## Calculated minimum direct gaps for crystals of space group Fm-3m

Below you will find minimum direct gaps of 7 crystals of space group Fm-3m. The numbers come from LDA calculations run in FLEUR. All structures used here come from an earlier relaxation with PBEsol. Keep in mind that the mean atomic mass is taken from the formula rather than calculated.

| crystal | minimum direct gap (eV) | mean atomic mass (u) |
|---|---|---|
| K2SnBr6 | 0.89 | 75.1 |
| Rb2SnBr6 | 0.98 | 85.5 |
| Cs2SnBr6 | 1.12 | 96.0 |
| Ba2HfTiO6 | 2.43 | 59.7 |
| Rb2TeCl6 | 2.65 | 56.8 |
| Ba2TaGaO6 | 3.93 | 62.1 |
| Ba2ZrSnO6 | 4.13 | 58.1 |

Sorting by mean atomic mass mostly sorts by minimum direct gap in reverse: crystals with a higher mean atomic mass generally show a smaller minimum direct gap. Cs2SnBr6 goes against this: its mean atomic mass is higher than that of K2SnBr6 (96.0 u against 75.1 u), yet its minimum direct gap is larger (1.12 eV against 0.89 eV). For minimum direct gap, the mean is 1.00 eV across the 3 crystals that contain bromine and 3.29 eV across the others. For K2SnBr6 0.89 eV, Rb2SnBr6 0.98 eV, Cs2SnBr6 1.12 eV, with one element stepping down the periodic table, the minimum direct gap goes up at every step. The minimum direct gap is largest for Ba2ZrSnO6, at 4.13 eV, and smallest for K2SnBr6, at 0.89 eV.